**Table of net spin moment per atom, density and formation energy for crystals that contain cobalt**

Below are 9 crystals that contain cobalt. For each, the table gives net spin moment per atom, density and formation energy as calculated with revPBE in SIESTA.

| crystal | structure | net moment per atom (μB) | density (g/cm³) | formation energy (eV/atom) |
|---|---|---|---|---|
| CoNiPBr | P3m1 | 0.50 | 5.072 | 0.100 |
| Co9RhIr2 | P-62m | 1.43 | 11.440 | 0.040 |
| Co9Rh2Ir | P-62m | 1.45 | 10.491 | 0.038 |
| VCo4Mo | C2/m | 0.55 | 8.747 | 0.011 |
| CoNiPCl | P3m1 | 0.49 | 4.643 | -0.049 |
| HfAl2Co3 | P6/mmm | 0.15 | 8.131 | -0.338 |
| Co4Si3Ge | Pm | 0.18 | 6.627 | -0.358 |
| HfCo3P2 | P6/mmm | 0.17 | 9.149 | -0.616 |
| BaCo2SbAsO8 | R3 | 0.46 | 5.013 | -1.276 |

The net spin moment per atom follows the formation energy in most cases. A higher formation energy tends to mean a larger net spin moment per atom. An example that breaks the trend is HfAl2Co3, whose formation energy of -0.338 eV/atom is higher than the -1.276 eV/atom of BaCo2SbAsO8, but whose net spin moment per atom of 0.15 μB is smaller than the 0.46 μB of BaCo2SbAsO8. CoNiPBr and Co9Rh2Ir do not follow the trend either. The formation energy of CoNiPBr (0.100 eV/atom) is higher than that of Co9Rh2Ir (0.038 eV/atom), but the net spin moment per atom of CoNiPBr (0.50 μB) is smaller than the net spin moment per atom of Co9Rh2Ir (1.45 μB). The largest net spin moment per atom is that of Co9Rh2Ir, at 1.45 μB. The smallest net spin moment per atom is that of HfAl2Co3, at 0.15 μB.